Using VASP 6.6.1 at the r2SCAN level, we calculated the transverse speed of sound, maximum atomic spin moment, longitudinal speed of sound and band gap of 7 crystals of three elements. The table summarizes the results.

```
crystal                   transverse speed of sound (km/s)  max. spin moment of an atom (μB)  longitudinal speed of sound (km/s)  band gap (eV)
V6AlSn (Pm-3)                                          2.9                               0.4                                6.13            0.0
ZrGaCo2 (Heusler)                                      3.1                               0.8                                5.75            0.0
MgVO2 (C2/m)                                           5.2                               2.5                                8.64            1.6
KCoF3 (cubic perovskite)                               2.4                               2.8                                5.60            0.0
TiCr3N4 (Pm-3m)                                        5.8                               2.8                                9.55            0.0
MnCo2Ge (Heusler)                                      3.5                               3.3                                6.32            0.0
MnNi6Sn (Fm-3m)                                        3.1                               3.7                                5.69            0.0
```

Crystals with a higher transverse speed of sound tend to have a higher longitudinal speed of sound as well. The trend does not hold for MnNi6Sn and V6AlSn. Although the transverse speed of sound of MnNi6Sn is higher (3.1 km/s versus 2.9 km/s), its longitudinal speed of sound, 5.69 km/s, is lower than that of V6AlSn, 6.13 km/s. With 9.55 km/s, TiCr3N4 shows the highest longitudinal speed of sound. KCoF3 shows the lowest, with 5.60 km/s.